Ionisation energy, minimum direct gap and electron affinity in a set of sheets that contain germanium

VASP was used with PBE+SOC for all entries. The table holds ionisation energy, minimum direct gap and electron affinity. It covers 7 sheets that contain germanium. The geometries were not relaxed in this step. They had been relaxed with PBE before.

| crystal | ionisation energy (eV) | minimum direct gap (eV) | electron affinity (eV) |
|---|---|---|---|
| GeSnO2 | 5.42 | 2.3 | 3.2 |
| GeS | 5.07 | 1.9 | 3.4 |
| GeTe | 4.19 | 0.9 | 3.4 |
| GeSe | 4.51 | 1.1 | 3.4 |
| GeS2 | 5.68 | 1.6 | 4.3 |
| GeSe2 | 4.93 | 0.8 | 4.4 |
| GeO2 | 8.41 | 3.1 | 5.4 |

GeO2 has the largest minimum direct gap in the table, at 3.1 eV. GeSe2 has the smallest, at 0.8 eV. A larger minimum direct gap mostly goes with a higher ionisation energy. The link is not strict. GeSnO2 and GeS2 break this trend. GeSnO2 has the larger minimum direct gap of the two, 2.3 eV against 1.6 eV. Yet its ionisation energy is lower: 5.42 eV against 5.68 eV.